Crystals of space group Fm-3m and their calculated volume per atom and band gap

The table lists the volume per atom and band gap of 15 crystals of space group Fm-3m, calculated with r2SCAN in GPAW.

\begin{tabular}{lrr}
\hline
crystal & volume per atom (Å³) & band gap (eV) \\
\hline
RbK2ScCl6 & 33.471 & 4.62 \\
K2CuPbBr6 & 32.493 & 0.00 \\
Cs2NaBiCl6 & 32.100 & 4.16 \\
Cs2AuSbCl6 & 30.623 & 0.43 \\
In3Sn & 26.634 & 0.00 \\
CaSnF6 & 18.706 & 6.76 \\
Li3Hg & 17.479 & 0.00 \\
AuW3 & 16.421 & 0.00 \\
ZrZn3 & 15.961 & 0.00 \\
HfTiIr6 & 14.848 & 0.00 \\
CaMoPb2O6 & 14.174 & 2.08 \\
Rh7W & 14.101 & 0.00 \\
Na2LiTlF6 & 13.800 & 4.14 \\
AlCu3 & 12.142 & 0.00 \\
SrTi2PbO6 & 12.115 & 2.32 \\
\hline
\end{tabular}

Among the crystals listed, RbK2ScCl6 has the largest volume per atom (33.471 Å³) and SrTi2PbO6 the smallest (12.115 Å³). The volume per atom and the band gap of these crystals do not appear to be related in any systematic way. K2CuPbBr6 (volume per atom 32.493 Å³, band gap 0.00 eV) and Cs2NaBiCl6 (volume per atom 32.100 Å³, band gap 4.16 eV) are nearly matched in the first property and distinct in the second. Separating the table into the 3 crystals that contain chlorine and the rest gives mean values of volume per atom of 32.065 Å³ and 17.406 Å³, respectively.